# Crystals of the CdI2 type: elastic constant C13, lattice parameter c, elastic constant C11 and formation energy

The elastic constant C13, lattice parameter c, elastic constant C11 and formation energy given here for 9 crystals of the CdI2 type are computed values. They come from r2SCAN+D3(BJ) calculations carried out with VASP.

```
crystal	C13 (GPa)	c (Å)	C11 (GPa)	formation energy (eV/atom)
TiTe2	16	6.54	85.17	-0.831
TaSe2	13	6.28	145.88	-0.905
SnSe2	13	6.22	111.42	-0.441
TaS2	12	5.92	181.69	-1.244
TiS2	11	5.68	158.02	-1.579
ZrS2	9	5.84	143.82	-1.868
HfSe2	8	6.20	127.96	-1.565
HfS2	8	5.86	155.56	-1.896
MgBr2	7	6.25	65.30	-1.908
```

There is an inverse tendency between elastic constant C11 and lattice parameter c. Crystals with a higher elastic constant C11 mostly show a smaller lattice parameter c. TaSe2 and SnSe2 run against this trend. TaSe2 has the higher elastic constant C11 (145.88 GPa against 111.42 GPa). Yet its lattice parameter c is larger, at 6.28 Å against 6.22 Å. For TiS2 158.02 GPa, ZrS2 143.82 GPa, HfS2 155.56 GPa, the elastic constant C11 is not monotonic. The only change along the series is one element descending its group.